Using the unnamed code at the r2SCAN level, we have calculated the shear modulus, volume per atom and bulk modulus of 7 crystals that contain platinum, and the table below sets them side by side.

```
crystal,shear modulus (GPa),volume per atom (Å³),bulk modulus (GPa)
PtIrW2 (Pmm2),192,15.033,341.08
PtRhRu2 (I4/mmm),183,13.963,308.85
VPdPt (Pmmm),101,14.242,242.04
Ta2PtW (P4/mmm),88,16.683,259.38
Cu2PtRh (P4mm),77,13.064,210.78
CrPd3Pt (Cm),53,14.866,183.56
TiAlPt2 (P4mm),52,15.719,174.10
```

Of the crystals in the table, Ta2PtW has the largest volume per atom, 16.683 Å³, and Cu2PtRh the smallest, 13.064 Å³. Setting the shear modulus beside the volume per atom, we see no recognizable trend in the values of this table.